## Calculated effective hole mass and volume per atom for crystals that contain gallium

The table holds the effective hole mass and volume per atom of 10 crystals that contain gallium. All values are my own calculations with PBEsol, run in VASP.

| crystal | structure | hole mass (mₑ) | volume per atom (Å³) |
|---|---|---|---|
| Al2GaSb3 | Cc | 0.1 | 29.1 |
| Ga2In3P5 | R3m | 0.2 | 23.2 |
| Al2Ga2SbAsP2 | P-4 | 0.2 | 22.8 |
| Al4Ga2As5P | Cm | 0.2 | 22.4 |
| Al3GaAsP3 | Cm | 0.3 | 21.0 |
| AlGa3AsP3 | Cm | 0.2 | 20.8 |
| GaInN2 | I-42d | 0.2 | 13.3 |
| Ga3InN4 | R3m | 0.3 | 12.4 |
| Y2Sc2Ga2InN7 | Imm2 | 0.4 | 11.9 |
| BaZrGa2O6 | R32 | 1.3 | 11.6 |

In this set the volume per atom is smallest for BaZrGa2O6 (11.6 Å³) and largest for Al2GaSb3 (29.1 Å³). There is a tendency for the volume per atom to be smaller in crystals whose effective hole mass is larger, but it does not hold for every pair. Compare Al3GaAsP3 with GaInN2: the first has the larger effective hole mass (0.3 mₑ against 0.2 mₑ) and still the larger volume per atom (21.0 Å³ against 13.3 Å³). The 3 crystals that contain nitrogen have a mean volume per atom of 12.5 Å³, the others one of 21.6 Å³.